Volume per atom and maximum atomic spin moment of crystals of space group P2_1/m that contain oxygen

This table holds the volume per atom and maximum atomic spin moment that I calculated for 7 crystals of space group P2_1/m that contain oxygen. The calculations were done with PBE+U in VASP 6.6.1. Unlike the other values, the mean atomic mass follows from the formula alone.

| crystal | volume per atom (Å³) | max. spin moment of an atom (μB) | mean atomic mass (u) |
|---|---|---|---|
| CaTi2CrO7 | 12.01 | 2.2 | 27 |
| Ca2FeSbO6 | 12.09 | 4.3 | 35 |
| Ca2NbVO6 | 12.15 | 1.8 | 32 |
| MnWP2O8 | 12.94 | 4.6 | 36 |
| NaVO2F2 | 13.47 | 0.0 | 24 |
| V2CoPb2O8 | 15.58 | 2.7 | 54 |
| Cs2Fe2Te2O7 | 23.20 | 3.7 | 57 |

Crystals with a higher mean atomic mass mostly have a larger maximum atomic spin moment as well. This does not hold for V2CoPb2O8 and Ca2FeSbO6. Although V2CoPb2O8 has the higher mean atomic mass (54 u against 35 u), its maximum atomic spin moment of 2.7 μB is smaller than that of Ca2FeSbO6, 4.3 μB. The largest value of maximum atomic spin moment in this set, 4.6 μB, is that of MnWP2O8. The smallest, 0.0 μB, is that of NaVO2F2.

Calculations of this kind say nothing about whether each of these crystals can be made, and some exist only on paper.